### Computed change in volume per atom and distance to the site's neighbours of phosphorus-doped crystals

For 12 phosphorus-doped crystals, the table gives the change in volume per atom and distance to the site's neighbours that GPAW 26.7.0 yields at the PBEsol level.

```
crystal     crystal structure                                                                defect  change in volume (%)  mean distance to neighbours (Å)
Si4Ge7Sn                 P3m1                                             P-doped, cell of 36 atoms                   0.3                             2.43
Ge                    diamond                                             P-doped, cell of 54 atoms                   0.2                             2.44
SiC                  wurtzite  P-doped, −0.75% biaxial strain in the (0001) plane, cell of 36 atoms                  -0.2                             1.82
PbS2                   I4/mcm                                             P-doped, cell of 24 atoms                  -0.2                             2.11
CsMo3Se3               P6_3/m                                             P-doped, cell of 28 atoms                  -0.4                             2.52
Si3Ge                    P2/m                                             P-doped, cell of 32 atoms                  -0.5                             2.34
LiAsSe2                  C2/m                                             P-doped, cell of 32 atoms                  -0.5                             2.35
Si3Ge5Sn2                 R3m                                             P-doped, cell of 30 atoms                  -0.5                             2.46
Si5Ge                    C2/m                                             P-doped, cell of 36 atoms                  -0.6                             2.36
Si3Ge2SnC2               Pmm2      P-doped, +3% biaxial strain in the (001) plane, cell of 32 atoms                  -0.6                             2.35
MgSe2                P6_3/mmc                                             P-doped, cell of 24 atoms                  -1.0                             2.26
MgCdTe2                   R3m  P-doped, +0.75% biaxial strain in the (0001) plane, cell of 28 atoms                  -1.3                             2.51
```

Across the table, the distance to the site's neighbours gives no clear guide to the change in volume per atom. Of all entries, P-doped CsMo3Se3 has the largest distance to the site's neighbours, at 2.52 Å, and P-doped SiC has the smallest, at 1.82 Å. The distance to the site's neighbours barely separates P-doped CsMo3Se3 (2.52 Å) from P-doped MgCdTe2 (2.51 Å), yet their change in volume per atom differs clearly, at -0.4 % and -1.3 %.